For 13 crystals that contain platinum, the mean nearest-neighbour distance and density were calculated with PBEsol using VASP 6.6.1 and are given below. Unlike the other columns, the mean atomic mass needs no calculation. The formula gives it.

```
crystal,structure,mean nearest-neighbour distance (Å),density (g/cm³),mean atomic mass (u)
Li2PtH2,I4/mmm,1.78,7.3,42.20
Fe2NiPtB4,Pm,1.97,10.1,51.09
Ni2Pt4SiGe2,Amm2,2.40,14.2,119.01
Mn2CoNi12Pt,I4/mmm,2.46,10.1,66.76
Pd3PtGe4,Pm,2.48,10.5,100.61
MnNi2Pt,Pmm2,2.52,12.4,91.85
Pt2Ge,P6_3/mmc,2.57,16.8,154.26
Co2NiPt3,Cmmm,2.60,16.3,126.97
PtRu,P-3m1,2.64,17.3,148.07
ZrHf3Pt4Ge4,P-43m,2.64,12.4,141.46
TiAl3CuPt,Amm2,2.67,7.5,64.57
PdPt3,Cu3Au type,2.76,19.3,172.91
AgAu2PdPt2,Amm2,2.77,17.5,166.40
```

The mean atomic mass and the mean nearest-neighbour distance tend to rise together in this table. A crystal with a higher mean atomic mass will most often have a larger mean nearest-neighbour distance. A few may break the pattern. Not every pair follows the trend. For Ni2Pt4SiGe2 the mean atomic mass is 119.01 u and the mean nearest-neighbour distance is 2.40 Å. For TiAl3CuPt they are 64.57 u and 2.67 Å. So Ni2Pt4SiGe2 has the higher mean atomic mass, but its mean nearest-neighbour distance is smaller. Pt2Ge and ZrHf3Pt4Ge4 likewise go against the tendency. With 154.26 u, Pt2Ge has a higher mean atomic mass than ZrHf3Pt4Ge4, which has 141.46 u. But the mean nearest-neighbour distance of Pt2Ge is smaller: 2.57 Å, compared with 2.64 Å for ZrHf3Pt4Ge4. In this set, AgAu2PdPt2 has the largest mean nearest-neighbour distance: 2.77 Å. Li2PtH2 lies at the other end, with 1.78 Å.